**Calculated mean nearest-neighbour distance and minimum direct gap of sheets that contain titanium**

Using VASP 6.6.1, I obtained the mean nearest-neighbour distance and minimum direct gap of 13 sheets that contain titanium at the r2SCAN+D3(BJ) level. These calculated values are listed in the table.

| crystal | form | mean nearest-neighbour distance (Å) | minimum direct gap (eV) |
|---|---|---|---|
| Hf2TiS6 | single layer | 2.4762 | 0.9 |
| Zr2TiSe6 | single layer | 2.6189 | 0.4 |
| ZrTiP2Cl2 | single layer | 2.4832 | 1.9 |
| TiPtTe2Se2 | 2 layers | 2.5694 | 0.7 |
| Hf4TiSe10 | single layer | 2.6294 | 0.4 |
| Hf2TiSe6 | 2 layers | 2.6056 | 0.3 |
| ZrTi2Sn2Se10 | 2 layers | 2.6091 | 0.5 |
| Hf4TiSnS12 | 2 layers | 2.5008 | 0.8 |
| TiSn2Se3S3 | single layer | 2.5282 | 0.9 |
| TiPBr | 2 layers | 2.4929 | 1.0 |
| TiPt2Se4S2 | single layer | 2.4365 | 0.9 |
| TiSn2Se6 | single layer | 2.6355 | 0.8 |
| ZrHf2TiSe8 | 2 layers | 2.6127 | 0.5 |

The mean nearest-neighbour distance and the minimum direct gap broadly run against each other in this table. A larger mean nearest-neighbour distance usually comes with a smaller minimum direct gap. The trend breaks down for TiSn2Se6 relative to Hf2TiSe6. Its mean nearest-neighbour distance is larger, at 2.6355 Å against 2.6056 Å, but its minimum direct gap is larger, at 0.8 eV against 0.3 eV.